## Computed formation energy and effective electron mass of crystals of space group Cm

The table below covers 12 crystals of space group Cm. Its columns give the formation energy and effective electron mass. None of these values was measured. They come from LDA calculations in CP2K. The mean atomic mass is listed for comparison. It is worked out from the formula alone.

```
crystal       formation energy (eV/atom)  electron mass (mₑ)  mean atomic mass (u)
Zn5HgTe6                           -0.37               0.069                 107.8
Cd2SeS                             -0.59               0.068                  84.0
Al2InSb2As                         -0.23               0.069                  81.2
MgZn2CdSe2S2                       -0.86               0.128                  61.2
Al5Sb2As2P                         -0.37               0.347                  55.9
YScIn2N4                           -1.12               0.171                  52.4
Si2SeS3                            -0.64               0.761                  38.6
Al3GaS6                            -1.12               0.437                  34.3
MgZnO2                             -2.19               0.253                  30.4
AlGa3B2N6                          -0.62               0.391                  28.5
AlInB2N4                           -0.86               0.316                  27.4
MgTiO3                             -3.13               3.026                  24.0
```

- The effective electron mass spans a range from 0.068 mₑ for Cd2SeS to 3.026 mₑ for MgTiO3.
- In most cases a higher mean atomic mass goes with a smaller effective electron mass.
- Si2SeS3 and AlInB2N4 break the pattern. Si2SeS3 has the higher mean atomic mass, at 38.6 u against 27.4 u. Its effective electron mass, 0.761 mₑ, is larger than the 0.316 mₑ of AlInB2N4.
- The 3 crystals that contain magnesium have a mean effective electron mass of 1.136 mₑ. For the others the mean is 0.292 mₑ.